For 11 crystals that contain molybdenum, the formation energies were calculated with PBE+D3(BJ) using VASP 6.6.1. The results are collected in the following table. Mean atomic masses are included for reference. They follow from the formula and are not outputs of the calculations.

| crystal | mean atomic mass (u) | formation energy (eV/atom) |
|---|---|---|
| VMo3S8 (Pmm2) | 50 | -0.997 |
| TaMoSe4 (C2/m) | 99 | -0.732 |
| ReMoSe4 (C2/m) | 100 | -0.406 |
| Li2Mo6P3Cl3 (Pm) | 56 | -0.367 |
| TaMoAs2I2 (Cm) | 113 | -0.183 |
| ZrMoPI (Pmm2) | 86 | -0.490 |
| ReMo2SnS8 (P3m1) | 63 | -0.582 |
| Mo4Se3S5 (P3m1) | 65 | -0.874 |
| Ta2Mo2Te3Se5 (P3m1) | 111 | -0.534 |
| Mo2SeS3 (Cm) | 61 | -0.924 |
| W2Mo2Te7S (Pm) | 124 | -0.247 |

The highest formation energy in the table belongs to TaMoAs2I2 (-0.183 eV/atom), the lowest to VMo3S8 (-0.997 eV/atom). A higher mean atomic mass mostly goes together with a higher formation energy in this table.

Not every pair follows the trend, however. TaMoSe4 has a higher mean atomic mass than Li2Mo6P3Cl3, with 99 u compared with 56 u, but its formation energy of -0.732 eV/atom is lower than the -0.367 eV/atom of Li2Mo6P3Cl3. TaMoAs2I2 and Ta2Mo2Te3Se5 differ little in mean atomic mass, with 113 u and 111 u respectively, but considerably in formation energy, with -0.183 eV/atom and -0.534 eV/atom. The mean formation energy is -0.725 eV/atom for the 5 crystals that contain sulfur and -0.452 eV/atom for all other crystals in the table.